### Net spin moment per atom and degree of spin polarisation near the Fermi level computed for a set of crystals of two elements

The net spin moment per atom and degree of spin polarisation near the Fermi level of 6 crystals of two elements were computed at the HSE06 level with VASP. The table below collects the results. The geometries had been relaxed with a different method, PBEsol, prior to these calculations. The mean atomic mass was not a result of the calculations. It followed directly from the formula.

<table>
<tr><th>crystal</th><th>structure</th><th>net moment per atom (μB)</th><th>mean atomic mass (u)</th><th>degree of spin polarisation (%)</th></tr>
<tr><td>CoPt3</td><td>Cu3Au type</td><td>0.79</td><td>161.04</td><td>12</td></tr>
<tr><td>GdZn</td><td>CsCl type</td><td>3.87</td><td>111.31</td><td>15</td></tr>
<tr><td>FeCu</td><td>P4/mmm</td><td>1.51</td><td>59.70</td><td>31</td></tr>
<tr><td>FePt</td><td>P4/mmm</td><td>1.81</td><td>125.46</td><td>43</td></tr>
<tr><td>YCo2</td><td>cubic Laves</td><td>0.63</td><td>68.92</td><td>46</td></tr>
<tr><td>FeCo3</td><td>Cu3Au type</td><td>2.12</td><td>58.16</td><td>52</td></tr>
</table>

Crystals with a higher degree of spin polarisation near the Fermi level mostly had a lower mean atomic mass. FePt was an exception when compared with GdZn. Its degree of spin polarisation near the Fermi level was higher, 43 % against 15 %, and yet its mean atomic mass was higher, 125.46 u against 111.31 u.